Net spin moment per atom and mean nearest-neighbour distance for a set of crystals of two elements

Collected here are the net spin moment per atom and mean nearest-neighbour distance of 8 crystals of two elements, as obtained from PBE+rVV10L calculations in VASP 6.6.1. As for the mean atomic mass, it follows from the formula rather than from the calculations.

```
crystal           net moment per atom (μB)  mean nearest-neighbour distance (Å)  mean atomic mass (u)
FePt (P4/mmm)                        1.632                               2.6853                 125.5
MnPt (P4/mmm)                        0.000                               2.7070                 125.0
CoRu3 (Imm2)                         0.166                               2.5787                  90.5
MnPd (P4/mmm)                        0.000                               2.7019                  80.7
MnGa4 (Im-3m)                        0.000                               2.4157                  66.8
FeCo (CsCl type)                     2.267                               2.4523                  57.4
FeNi (P4/mmm)                        1.606                               2.4994                  57.3
MnCo (P4/mmm)                        0.000                               2.4631                  56.9
```

Where the mean atomic mass is higher, the mean nearest-neighbour distance is mostly larger too. An exception to the tendency is found in MnGa4 and FeNi, where the mean atomic mass is higher for MnGa4 (66.8 u versus 57.3 u) while the mean nearest-neighbour distance of MnGa4 is smaller (2.4157 Å versus 2.4994 Å).